### Table of Poisson's ratio, longitudinal speed of sound and mean nearest-neighbour distance for crystals of space group C2/m that contain tungsten

The Poisson's ratio, longitudinal speed of sound and mean nearest-neighbour distance of 18 crystals of space group C2/m that contain tungsten follow. They were calculated with UPET, using PET-OMat-S.

| crystal | Poisson's ratio | longitudinal speed of sound (km/s) | mean nearest-neighbour distance (Å) |
|---|---|---|---|
| CrWB8 | 0.18 | 9.117 | 1.8397 |
| WSi3O8 | 0.26 | 8.861 | 1.8213 |
| Ti3WO8 | 0.32 | 7.533 | 1.9775 |
| VW2Si6 | 0.20 | 7.030 | 2.5877 |
| W5Mo3N8 | 0.27 | 6.966 | 2.1736 |
| TaW2Si6 | 0.20 | 6.539 | 2.6399 |
| W3MoSi6Ge2 | 0.20 | 6.492 | 2.6255 |
| HfNb2WO8 | 0.34 | 6.462 | 2.0564 |
| Ta5WC6 | 0.27 | 6.242 | 2.2243 |
| HfW2Si6 | 0.20 | 6.148 | 2.6380 |
| Ta2NbWO8 | 0.33 | 5.913 | 2.0361 |
| NbWMo2 | 0.32 | 5.607 | 2.7678 |
| NbW4 | 0.32 | 5.016 | 2.7474 |
| TaW4 | 0.32 | 4.800 | 2.7540 |
| TiW4 | 0.34 | 4.790 | 2.7332 |
| Ti2W5 | 0.35 | 4.665 | 2.7228 |
| Ta2W3 | 0.35 | 4.487 | 2.7763 |
| Pt2WSnS8 | 0.26 | 3.522 | 2.4316 |

In most cases a higher longitudinal speed of sound goes with a smaller mean nearest-neighbour distance. This is a tendency, not a law. Compare NbWMo2 and Pt2WSnS8. The longitudinal speed of sound of NbWMo2 is higher: 5.607 km/s against 3.522 km/s. But its mean nearest-neighbour distance is larger: 2.7678 Å against 2.4316 Å.